# Values of surface energy, band gap, ionisation energy and mean nearest-neighbour distance for films with (010) faces

Here you'll find 12 films with (010) faces. For each, the surface energy, band gap, ionisation energy and mean nearest-neighbour distance were calculated with r2SCAN in VASP.

```
crystal           crystal structure    film  surface energy (J/m²)  band gap (eV)  ionisation energy (eV)  mean nearest-neighbour distance (Å)
OsP2(010)                      Pnnm   5.9 Å                  1.949          0.421                     5.3                                2.240
Ti2N2O(010)                      Cc   5.1 Å                  1.480          1.935                     6.1                                1.874
SnSiO4(010)                P2_12_12   7.4 Å                  1.184          2.252                     7.3                                1.743
Sc3In2N5(010)                  Immm   6.8 Å                  1.160          1.631                     4.1                                2.241
Sr2PdO3(010)                   Immm   4.0 Å                  1.095          0.952                     3.4                                2.140
AlIn2As2P(010)                 Imm2  18.7 Å                  0.611          1.314                     5.2                                2.488
In3SbAsP(010)                    Cm   6.6 Å                  0.576          0.683                     5.1                                2.612
Zn2BeSeS2(010)                 Imm2  22.2 Å                  0.575          3.187                     6.1                                2.198
Al2GaInSb4(010)                  Cm   8.8 Å                  0.550          0.987                     5.0                                2.677
ZnCdSeS(010)                 Pmc2_1  14.1 Å                  0.420          1.864                     5.9                                2.418
Ga2In2SbAs3(010)                 Cm   4.2 Å                  0.396          1.759                     5.3                                2.487
CaCl2(010)                     Pnnm  16.2 Å                  0.318          5.873                     8.1                                2.716
```

CaCl2(010) comes out on top for band gap with 5.873 eV, while OsP2(010) sits at the bottom with 0.421 eV. Crystals with a larger band gap tend to have a higher ionisation energy as well.

Not every pair fits. The band gap of Sc3In2N5(010) is larger than that of OsP2(010) (1.631 eV against 0.421 eV), and still the ionisation energy of Sc3In2N5(010) is lower (4.1 eV against 5.3 eV). The mean band gap is 0.806 eV across the 3 crystals that contain phosphorus, compared with 2.271 eV across the others.